Below, 9 crystals that contain indium with their elastic constant C12 and formation energy, each value calculated at the r2SCAN level in VASP.

```
crystal     structure  C12 (GPa)  formation energy (eV/atom)
Ga2In5As7         R3m       39.3                       -0.38
In4GeP2Te       I-42m       43.1                       -0.28
AlInSbAs         P3m1       39.3                       -0.31
InAs         wurtzite       42.2                       -0.39
InBAsN           P3m1       66.4                       -0.17
In2CuAsSe2      I-4m2       30.2                       -0.50
Sc2AlInN4       P-4m2       80.0                       -1.30
Mg2InCuS4       I-42m       58.5                       -1.14
In3As2P         I-4m2       26.6                       -0.38
```

Elastic constant C12 ranges from 26.6 GPa for In3As2P to 80.0 GPa for Sc2AlInN4. In this set, formation energy does not follow elastic constant C12 in any clear way. The 6 crystals that contain arsenic have a mean elastic constant C12 of 40.7 GPa, the rest a mean of 60.5 GPa. Calculations of this kind don't show whether all of these crystals can be made. Some of them exist only on paper.